Calculated values of ionisation energy, electron affinity and minimum direct gap for 11 films with (11-20) faces follow. Method: AM05. Program: SIESTA. The structures used here are those relaxed with PBEsol.

| crystal | crystal structure | film | ionisation energy (eV) | electron affinity (eV) | minimum direct gap (eV) |
|---|---|---|---|---|---|
| YInTeSe(11-20) | R3m | 8.4 Å | 3.903 | 3.0 | 1.22 |
| GaIn2Sb3(11-20) | P3m1 | 6.8 Å | 4.455 | 4.3 | 0.56 |
| CdSiCS(11-20) | P3m1 | 10.0 Å | 4.545 | 3.7 | 1.14 |
| GaInSb2(11-20) | P3m1 | 8.9 Å | 4.622 | 3.6 | 1.26 |
| Ge3TeSeS(11-20) | P3m1 | 7.9 Å | 4.802 | 4.0 | 0.96 |
| AlGa2In2As5(11-20) | R3m | 6.2 Å | 4.936 | 4.6 | 0.58 |
| In2AsN(11-20) | P3m1 | 3.9 Å | 4.956 | 3.4 | 1.58 |
| AlInP2(11-20) | R3m | 8.0 Å | 5.324 | 3.9 | 1.71 |
| Cd2Hg2Te3Se(11-20) | P3m1 | 6.8 Å | 5.368 | 3.7 | 1.65 |
| ZnCdSe2(11-20) | R3m | 10.3 Å | 5.699 | 4.0 | 1.72 |
| CdAs2O6(11-20) | P-31m | 7.3 Å | 7.432 | 5.9 | 1.52 |

A larger minimum direct gap tends to go with a higher ionisation energy. The tendency fails for YInTeSe(11-20) compared with AlGa2In2As5(11-20): minimum direct gap 1.22 eV against 0.58 eV, yet ionisation energy 3.903 eV against 4.936 eV, so its ionisation energy is lower despite its larger minimum direct gap. The minimum direct gap ranges from 0.56 eV for GaIn2Sb3(11-20) to 1.72 eV for ZnCdSe2(11-20).